Table of outward shift of the neighbours and maximum shift of a host atom for point defects in crystals that contain sulfur

This table covers 18 point defects in crystals that contain sulfur. For each crystal it gives outward shift of the neighbours and maximum shift of a host atom. The values come from r2SCAN+D3(BJ) calculations run in VASP.

```
crystal,crystal structure,defect,mean outward shift of neighbours (Å),max. shift of a host atom (Å)
ReWMo2S8,Pmm2,"S vacancy (next to 1 Mo and 2 Re), cell of 23 atoms",-0.04,0.149
Hf2TiS6,C2/m,"Hf vacancy, cell of 26 atoms",-0.07,0.196
Mo2Se3S,P3m1,"Mo vacancy (next to 6 Se), cell of 23 atoms",-0.06,0.062
TaMoSe2S2,P-6m2,"Mo vacancy, cell of 23 atoms",0.00,0.051
ScTaS6,Pm,"Sc vacancy, cell of 31 atoms",-0.09,0.231
HfSeS,P2_1/m,"Se vacancy, cell of 23 atoms",0.34,0.361
WMo3S8,Pmm2,"W-on-Mo antisite (site 2 of 3), cell of 24 atoms",0.00,0.006
Hf2TeSe2S,P3m1,"Se-on-Te antisite, cell of 24 atoms",-0.04,0.039
W2Mo2TeS7,P3m1,"Mo vacancy (next to 3 S and 3 Te), cell of 35 atoms",-0.01,0.209
SbS,P-3m1,"Sb vacancy (site 1 of 3), cell of 35 atoms",0.07,0.475
W2TeSeS2,P3m1,"W vacancy (next to 3 S and 3 Te), cell of 23 atoms",-0.01,0.340
Sn2TeSe2S,Pm,"Sn vacancy (next to 1 S, 3 Se and 2 Te), cell of 23 atoms",-0.11,1.473
Zn3In2S6,P3m1,"Zn vacancy (site 3 of 3), cell of 32 atoms",-0.08,0.264
HfSnSe3S,P3m1,"Se vacancy (site 3 of 3), cell of 23 atoms",0.06,0.064
W3MoSe7S,P3m1,"W vacancy (site 2 of 3), cell of 35 atoms",0.00,0.035
NbWSe3S,P3m1,"Se-on-S antisite, cell of 24 atoms",0.08,0.091
BiSCl,Pnma,"Cl-on-S antisite, cell of 24 atoms",0.17,0.382
HfSnS4,P-3m1,"Sn-on-S antisite (next to 3 Sn), cell of 24 atoms",0.05,0.137
```

For the Sn vacancy in Sn2TeSe2S, the maximum shift of a host atom is 1.473 Å. No other crystal in the table reaches this value. At the other end, the W-on-Mo antisite in WMo3S8 has the smallest maximum shift of a host atom, 0.006 Å. Knowing the outward shift of the neighbours of a crystal in this table says little about its maximum shift of a host atom. Consider the 3 crystals that contain tin. Their maximum shift of a host atom averages 0.558 Å. The remaining crystals average 0.193 Å.